Crystals that contain arsenic: volume per atom and transverse speed of sound

For 19 crystals that contain arsenic, the table gives the volume per atom and transverse speed of sound obtained from GFN1-xTB calculations in tblite 0.8.0. Unlike the other columns, the mean atomic mass comes from the formula rather than from the calculations.

```
crystal        structure  volume per atom (Å³)  mean atomic mass (u)  transverse speed of sound (km/s)
In7As5P2             R3m                 27.60                    89                              1.74
In5As3P2            Imm2                 27.40                    86                              1.87
In3AsP2            P-4m2                 27.04                    80                              1.99
Ga3InAs4           P-4m2                 24.35                    78                              2.10
In3AsP2               Cm                 27.03                    80                              2.10
AlGa2In3As3P3       P31m                 24.07                    69                              2.32
Al2Ga2SbAs3           Pm                 23.83                    67                              2.33
AlGa4As5             I-4                 23.55                    68                              2.41
GaAs                Pa-3                 22.09                    72                              2.44
Ga2In2AsP3          Cmm2                 24.20                    67                              2.47
Al2Ga4As5P          P3m1                 22.92                    62                              2.59
Al2Ga3As4P           R3m                 22.78                    59                              2.65
Ga4InAs2P3            P1                 23.34                    64                              2.72
Al3Ga2As4P           R3m                 22.34                    55                              2.76
Al3Ga3AsP5            Cm                 21.99                    43                              3.26
Al3AsP2            P-3m1                 16.99                    36                              3.34
Al4AsP3              R3m                 21.51                    34                              3.65
B6As5N              P31m                 11.68                    38                              5.30
B4AsP3                Cm                 12.26                    26                              6.15
```

Taken over the whole table, a lower transverse speed of sound is mostly found together with a higher mean atomic mass. With a mean atomic mass of 72 u, GaAs exceeds Al2Ga2SbAs3 (67 u) in this respect, yet the transverse speed of sound of GaAs, 2.44 km/s, is higher than that of Al2Ga2SbAs3, 2.33 km/s.